Results for crystals with the zinc-blende structure: density, formation energy and lattice parameter a

For 12 crystals with the zinc-blende structure, we calculated the density, formation energy and lattice parameter a with PET-OMAD-S, using UPET 0.3.1. The results are collected in the following table. The mean atomic mass in the table is not a calculated result. It follows directly from the formula.

```
crystal  density (g/cm³)  mean atomic mass (u)  formation energy (eV/atom)  a (Å)
TaC                11.65                    96                      −0.068  4.792
PtSi                9.58                   112                      −0.323  5.368
HgSe                8.05                   140                      −0.201  6.133
BiSb                6.36                   165                       0.327  7.015
CdSe                5.65                    96                      −0.565  6.084
ZnSe                5.36                    72                      −0.673  5.635
VN                  5.14                    32                      −1.003  4.380
InP                 4.76                    73                      −0.204  5.880
TiC                 3.87                    30                      −0.117  4.685
MgSe                3.28                    52                      −1.213  5.937
LiCl                1.75                    21                      −1.854  5.436
KCl                 1.47                    37                      −1.872  6.959
```

Crystals with a higher density mostly have a higher formation energy as well. An exception: CdSe has a density of 5.65 g/cm³ and TiC one of 3.87 g/cm³, so the density of CdSe is higher. Even so, the formation energy of CdSe (−0.565 eV/atom) is lower than that of TiC (−0.117 eV/atom). BiSb has the highest formation energy of all entries (0.327 eV/atom), while KCl has the lowest (−1.872 eV/atom). The formation energy increases step by step through the series ZnSe −0.673 eV/atom, CdSe −0.565 eV/atom, HgSe −0.201 eV/atom.